## Electron affinity, band gap and ionisation energy across a set of films with (110) faces

For 11 films with (110) faces, the electron affinity, band gap and ionisation energy were calculated with PBEsol using PySCF, and the results are collected in the following table. All structures entering these calculations had previously been relaxed with PBE.

```
crystal,crystal structure,film,electron affinity (eV),band gap (eV),ionisation energy (eV)
Al5Sb2As3(110),–,"10 Å, Sb at the surface",4.469,0.21,4.683
AlP(110),zinc blende,5.8 Å,5.264,0.32,5.580
BP(110),zinc blende,9.6 Å,5.218,0.45,5.665
Al3SbAs2(110),–,"12 Å, Sb at the surface",4.248,0.47,4.714
BaTe(110),rock salt,7.5 Å,2.468,0.59,3.059
InSb(110),zinc blende,9.4 Å,3.862,0.65,4.516
TiSnS4(110),Imma,10.2 Å,5.410,0.79,6.199
AlCuTe2(110),I-42d,8.6 Å,4.070,0.95,5.020
CdSe(110),zinc blende,13.2 Å,4.707,1.04,5.749
AlAs(110),zinc blende,8.1 Å,4.347,1.08,5.428
CdS(110),zinc blende,8.4 Å,4.449,1.61,6.062
```

In these crystals, a higher ionisation energy generally goes along with a larger electron affinity. The trend does not hold for every pair. For CdS(110) the ionisation energy is 6.062 eV, higher than the 5.580 eV of AlP(110), but the electron affinity of CdS(110) is 4.449 eV, which is smaller than the 5.264 eV found for AlP(110). The electron affinity ranges from 2.468 eV for BaTe(110) to 5.410 eV for TiSnS4(110).